Point defects in crystals that contain sulfur: defect formation energy, outward shift of the neighbours and gap between filled and empty levels

This page collects calculated defect formation energy, outward shift of the neighbours and gap between filled and empty levels for 16 point defects in crystals that contain sulfur. The calculations used PBE in the unnamed code.

\begin{tabular}{lrrrrr}
\hline
crystal & crystal structure & defect & defect formation energy (eV) & mean outward shift of neighbours (Å) & gap between filled and empty levels (eV) \\
\hline
Rb2MnS2 & Ibam & S vacancy, cell of 29 atoms & 4.006 & -0.085 & 0.13 \\
Cr2CdS4 & spinel & Cr-on-Cd antisite, cell of 28 atoms & 0.789 & -0.127 & 0.00 \\
AlCuSeS & Cm & S-on-Se antisite, −2.25\% biaxial strain in the (11-20) plane, cell of 36 atoms & -0.265 & -0.037 & 0.05 \\
Sn2SeS3 & – & Sn-on-Se antisite, sheet, cell of 36 atoms & 1.148 & 0.155 & 0.56 \\
Ga4In2SeS5 & – & Ga vacancy (site 3 of 4), sheet, cell of 35 atoms & 2.784 & -0.674 & 0.00 \\
Cd3Hg2SeS4 & R3m & Se-on-S antisite (site 3 of 4), cell of 30 atoms & -0.041 & 0.086 & 0.04 \\
Al2S3 & P6\_1 & Al vacancy (5-fold site), cell of 29 atoms & 5.299 & -0.064 & 0.39 \\
Cu3TeS3Cl & R3m & Cu vacancy, cell of 31 atoms & 0.478 & 0.035 & 0.00 \\
La4MgS6O & P6\_3mc & S vacancy (3-fold site), cell of 23 atoms & 4.009 & -0.014 & 0.36 \\
MgCd2Te2S & I-4m2 & Te-on-Cd antisite, cell of 30 atoms & 2.563 & 0.121 & 0.06 \\
GeS & – & Ge vacancy, sheet, cell of 31 atoms & 1.232 & 0.051 & 0.32 \\
Zn4Cd2Te3S3 & Cm & Te vacancy (site 1 of 3), cell of 35 atoms & 2.322 & -0.066 & 1.07 \\
TiTeS & – & Ti-on-Te antisite, sheet, cell of 36 atoms & 2.579 & 0.110 & 0.00 \\
MgS & P3m1 & Mg vacancy (site 6 of 8), cell of 63 atoms & 5.804 & 0.218 & 0.27 \\
ZnCdSeS & P3m1 & Se-on-S antisite, cell of 36 atoms & 0.020 & 0.089 & 0.61 \\
Ge4Se7S & C2 & Ge vacancy (next to 4 Se), cell of 35 atoms & 2.250 & -0.631 & 1.40 \\
\hline
\end{tabular}

Of all entries, the Mg vacancy in MgS has the largest outward shift of the neighbours, 0.218 Å. The Ga vacancy in Ga4In2SeS5 has the smallest one, −0.674 Å. The outward shift of the neighbours does not follow the defect formation energy in any obvious way. Defect energies are given for atoms exchanged with the pure elements. The defects themselves are neutral.